## Mean nearest-neighbour distance, energy above the bulk and band gap calculated for single layers

For 8 single layers, the mean nearest-neighbour distance, energy above the bulk and band gap were calculated with rev-vdW-DF2 using VASP and are given below.

<table>
<tr><th>crystal</th><th>mean nearest-neighbour distance (Å)</th><th>energy above the bulk (J/m²)</th><th>band gap (eV)</th></tr>
<tr><td>ZrPbBr6</td><td>2.69</td><td>0.16</td><td>2.7</td></tr>
<tr><td>Hf3Te2Se3S</td><td>2.67</td><td>0.32</td><td>0.0</td></tr>
<tr><td>ZrHfTe2Se2</td><td>2.75</td><td>0.35</td><td>0.0</td></tr>
<tr><td>HfNbTe2Se2</td><td>2.70</td><td>0.39</td><td>0.0</td></tr>
<tr><td>AlBCO</td><td>1.71</td><td>0.41</td><td>1.4</td></tr>
<tr><td>HfVTe2S2</td><td>2.55</td><td>0.41</td><td>0.0</td></tr>
<tr><td>Sn4SeS3</td><td>2.65</td><td>0.51</td><td>1.0</td></tr>
<tr><td>NiPtS2</td><td>2.25</td><td>0.58</td><td>0.0</td></tr>
</table>

In this set, AlBCO has the smallest mean nearest-neighbour distance, 1.71 Å, and ZrHfTe2Se2 the largest, 2.75 Å. As a tendency, the energy above the bulk is lower for the crystals with a larger mean nearest-neighbour distance. ZrHfTe2Se2 and ZrPbBr6 run against this tendency. The mean nearest-neighbour distance is 2.75 Å for ZrHfTe2Se2 and 2.69 Å for ZrPbBr6, but the energy above the bulk of ZrHfTe2Se2, 0.35 J/m², is higher than that of ZrPbBr6, 0.16 J/m². Although the mean nearest-neighbour distance of ZrPbBr6 (2.69 Å) is close to that of HfNbTe2Se2 (2.70 Å), their energy above the bulk differs clearly: 0.16 J/m² against 0.39 J/m².